Density, mean nearest-neighbour distance and formation energy for a set of crystals that contain tellurium

For 6 crystals that contain tellurium, the density, mean nearest-neighbour distance and formation energy were calculated with PET-MAD-S 1.6 using UPET, and the results are collected in the following table. The mean atomic mass in the table is not a result of the calculations but follows from the formula.

| crystal | density (g/cm³) | mean nearest-neighbour distance (Å) | mean atomic mass (u) | formation energy (eV/atom) |
|---|---|---|---|---|
| ScTe (NiAs type) | 5.56 | 2.953 | 86 | -1.3622 |
| Sn2TeS (P4/mmm) | 5.71 | 3.065 | 99 | -0.2690 |
| Ga2TeSe (P4/mbm) | 5.41 | 2.626 | 87 | -0.3631 |
| GeSnTeS (R3m) | 5.32 | 2.760 | 88 | -0.2161 |
| AlGa2Au3Te6 (Cm) | 6.85 | 2.642 | 127 | -0.2348 |
| Zn4PTe2Br (Pmm2) | 4.93 | 2.437 | 78 | -0.5641 |

With 6.85 g/cm³, AlGa2Au3Te6 shows the highest density of the set, whereas Zn4PTe2Br, at 4.93 g/cm³, shows the lowest density. A tendency can be seen for the density to be higher in crystals whose mean atomic mass is higher.

For GeSnTeS and ScTe the tendency does not hold. With 88 u, the mean atomic mass of GeSnTeS is higher than the 86 u of ScTe, yet its density, 5.32 g/cm³, is lower than 5.56 g/cm³. Density equals mean atomic mass over volume per atom. For GeSnTeS, the volume per atom is 27.367 Å³, compared with 25.763 Å³ for ScTe, and this outweighs the heavier atoms, so GeSnTeS is less dense.